The table below covers 11 crystals of space group C222. Its columns give the mean nearest-neighbour distance, lattice parameter b and lattice parameter c. None of these values was measured. They come from PW91 calculations in SIESTA 5.4.2. The mean atomic mass is listed for comparison. It is worked out from the formula alone.

<table>
<tr><th>crystal</th><th>mean nearest-neighbour distance (Å)</th><th>b (Å)</th><th>c (Å)</th><th>mean atomic mass (u)</th></tr>
<tr><td>Zr2HfTiO8</td><td>2.025</td><td>10.54</td><td>5.61</td><td>45</td></tr>
<tr><td>Ti3SiO8</td><td>1.866</td><td>9.45</td><td>5.28</td><td>25</td></tr>
<tr><td>TiSi3O8</td><td>1.809</td><td>8.85</td><td>5.11</td><td>22</td></tr>
<tr><td>TiGe2O6</td><td>1.778</td><td>9.84</td><td>6.12</td><td>32</td></tr>
<tr><td>Si2SnO6</td><td>1.676</td><td>9.51</td><td>5.89</td><td>30</td></tr>
<tr><td>ZrSi2O6</td><td>1.676</td><td>9.94</td><td>6.05</td><td>27</td></tr>
<tr><td>TiSi2O6</td><td>1.658</td><td>9.47</td><td>5.85</td><td>22</td></tr>
<tr><td>Si2GeO6</td><td>1.649</td><td>9.04</td><td>5.72</td><td>25</td></tr>
<tr><td>Si2CO6</td><td>1.497</td><td>8.22</td><td>5.29</td><td>18</td></tr>
<tr><td>GeC2O6</td><td>1.444</td><td>8.25</td><td>5.21</td><td>21</td></tr>
<tr><td>TiC2O6</td><td>1.437</td><td>9.05</td><td>5.42</td><td>19</td></tr>
</table>

The lattice parameter c spans a range from 5.11 Å for TiSi3O8 to 6.12 Å for TiGe2O6. Crystals with a larger lattice parameter b tend to have a larger lattice parameter c as well. The tendency does not always hold. For Zr2HfTiO8 the lattice parameter b is 10.54 Å, for Si2SnO6 it is 9.51 Å. The lattice parameter c of Zr2HfTiO8 is 5.61 Å, which is smaller than the 5.89 Å of Si2SnO6. The mean lattice parameter c is 5.31 Å for the 3 crystals that contain carbon. It is 5.70 Å for all the others. In the series TiC2O6 5.42 Å, TiSi2O6 5.85 Å, TiGe2O6 6.12 Å, one element moves down its group. The lattice parameter c goes up every time.